## Crystals of two elements: calculated net spin moments per atom

In a series of VASP calculations with PW91, the net spin moments per atom were determined for 14 crystals of two elements, and the table summarizes the outcome. As a preliminary step, the crystal structures had been relaxed with PBE, and these structures were then used unchanged. The column giving the mean atomic mass is determined by the formula of each crystal rather than by the calculations.

```
crystal,structure,net moment per atom (μB),mean atomic mass (u)
CoCu,P-3m1,0.000,61.24
CoPd,P-3m1,0.000,82.68
Co4B3,C2/c,0.135,38.31
CoRu,Cmmm,0.270,80.00
MoO2,P4_2/mnm,0.632,42.65
VAg3,Cu3Au type,0.871,93.64
CrSn2,P6_422,0.999,96.47
Fe4C,Pm-3m,1.591,47.08
FeNi,R-3m,1.594,57.27
FeNi,C2/m,1.594,57.27
MnCo,C2/m,1.776,56.94
Fe3Pt2,C2/m,1.805,111.54
Fe4N,Pm-3m,1.896,47.48
Fe4Co3,R-3m,2.126,57.17
```

Comparing the mean atomic mass with the net spin moment per atom, we find no consistent pattern in these data. For the 6 crystals that contain iron, the mean net spin moment per atom is 1.768 μB, and for all other crystals in the table it is 0.585 μB.